We ran PBEsol calculations in VASP 6.6.1 on 17 point defects in crystals that contain indium, and the table shows the resulting defect formation energy and maximum gap near the Fermi level.

| crystal | crystal structure | defect | defect formation energy (eV) | max. gap near the Fermi level (eV) |
|---|---|---|---|---|
| TaInO4 | P2/c | In-on-Ta antisite, cell of 24 atoms | 9.24 | 3.4 |
| GaInO3 | Cm | In vacancy (6-fold site), cell of 29 atoms | 8.68 | 0.6 |
| Al2GaInO6 | R3 | In-on-Al antisite (site 2 of 2), cell of 40 atoms | 4.36 | 3.0 |
| Sc5InN6 | C2/m | N vacancy (next to 6 Sc), cell of 35 atoms | 3.76 | 0.4 |
| Sc3InN4 | Cmmm | N vacancy (next to 1 In and 5 Sc), cell of 31 atoms | 3.16 | 0.4 |
| ScInN2 | R-3m | N vacancy, cell of 27 atoms | 2.92 | 1.5 |
| AlIn2SbP2 | Imm2 | Al vacancy, cell of 29 atoms | 2.54 | 0.3 |
| AlGa2InP4 | Amm2 | P-on-In antisite, cell of 32 atoms | 2.08 | 0.7 |
| GaInN2 | P3m1 | N vacancy (next to 1 Ga and 3 In), cell of 35 atoms | 1.52 | 1.1 |
| AlIn3O6 | R3 | Al interstitial, cell of 41 atoms | 1.40 | 1.2 |
| AlGaIn2N4 | Pm | In-on-Ga antisite, cell of 32 atoms | 1.37 | 0.8 |
| In2CuAgS4 | P-4m2 | Ag vacancy, cell of 31 atoms | 0.58 | 0.3 |
| YInN2 | R-3m | O interstitial, cell of 29 atoms | 0.10 | 1.7 |
| Al2Ga5InN8 | I-4m2 | Al-on-Ga antisite (site 1 of 2), cell of 32 atoms | −1.73 | 1.8 |
| YAl2InN4 | P3m1 | Y-on-In antisite, +3% biaxial strain in the (0001) plane, cell of 32 atoms | −2.94 | 1.6 |
| AlInBN3 | Cm | Al-on-In antisite (site 2 of 2), cell of 36 atoms | −3.09 | 1.0 |
| Sc4In3N7 | R3m | Sc-on-In antisite (site 3 of 3), cell of 42 atoms | −4.23 | 0.8 |

Knowing the defect formation energy of a crystal here does not tell you much about its maximum gap near the Fermi level, since the two are not related in any obvious way. Splitting the table helps here: the 4 crystals that contain oxygen reach a mean maximum gap near the Fermi level of 2.0 eV, and the remaining ones 1.0 eV. We consider only neutral defects, with energies taken for atoms exchanged with the pure elements.